**Crystals of space group R-3m that contain oxygen: maximum atomic spin moment and band gap**

The following table contains maximum atomic spin moment and band gap for 6 crystals of space group R-3m that contain oxygen. The values were calculated with VASP 6.6.1 at the revTPSS level. The geometries used here had been relaxed with PBEsol.

| crystal | max. spin moment of an atom (μB) | band gap (eV) |
|---|---|---|
| NiO | 1.4 | 1.32 |
| CoO | 2.4 | 0.00 |
| Li2Cr3SeO8 | 2.7 | 0.00 |
| Li2Cr3TeO8 | 2.7 | 0.27 |
| MnO | 4.3 | 0.85 |
| SrEu2P2O8 | 6.5 | 0.79 |

The maximum atomic spin moment ranges from 1.4 μB for NiO to 6.5 μB for SrEu2P2O8. Within this set of crystals, the band gap shows no evident dependence on the maximum atomic spin moment.